# Mean nearest-neighbour distance and surface energy across films with (100) faces

For 10 films with (100) faces, mean nearest-neighbour distance and surface energy were calculated with PBEsol using the unnamed plane-wave code. The results are tabulated below.

| crystal | crystal structure | film | mean nearest-neighbour distance (Å) | surface energy (J/m²) |
|---|---|---|---|---|
| CsRbO2(100) | Imm2 | 8.4 Å | 2.1171 | 0.374 |
| Na3Sn(100) | I4/mmm | 9.6 Å | 3.1943 | 0.396 |
| Al3BiAs2(100) | I-4m2 | 8.3 Å | 2.4933 | 0.613 |
| Ba2IrO4(100) | I4/mmm | 6.0 Å | 2.2089 | 0.953 |
| CuAuSn(100) | I4/mmm | 6.1 Å | 2.6430 | 0.961 |
| LaMg2Zn2(100) | I4/mmm | 4.3 Å | 2.7091 | 0.989 |
| AlAg8(100) | I4/mmm | 4.3 Å | 2.7641 | 1.199 |
| NiPdGe2(100) | Pmn2_1 | 8.8 Å | 2.3746 | 1.513 |
| ZnGaCuIr(100) | I-4m2 | 5.7 Å | 2.5515 | 1.724 |
| VNi2(100) | Immm | 5.0 Å | 2.3931 | 3.056 |

No clear link between the surface energy and the mean nearest-neighbour distance appears here.